Computed band gap and effective hole mass in crystals of space group P2_1/c

We calculated the band gap and effective hole mass of 6 crystals of space group P2_1/c with PBE in CP2K and give the results in the table. All structures used here come from an earlier relaxation with r2SCAN. The mean atomic mass is not a calculated result. It follows directly from the formula.

```
crystal   band gap (eV)  hole mass (mₑ)  mean atomic mass (u)
CaMgTe4            1.35            0.48                 95.80
HfO2               4.17            2.47                 70.16
YNbO4              2.16            4.20                 40.97
NbGaO4             1.98            1.54                 37.77
NbAlO4             1.65            1.60                 30.65
CaCdC2O6           3.86            2.87                 27.25
```

On the whole, the effective hole mass rises with the band gap: where the band gap is larger, the effective hole mass tends to be larger too. Compare HfO2 and YNbO4: the band gap is 4.17 eV for HfO2 and 2.16 eV for YNbO4, while the effective hole mass is 2.47 mₑ and 4.20 mₑ. So here the larger band gap goes with the smaller effective hole mass. The effective hole mass is largest for YNbO4 (4.20 mₑ) and smallest for CaMgTe4 (0.48 mₑ).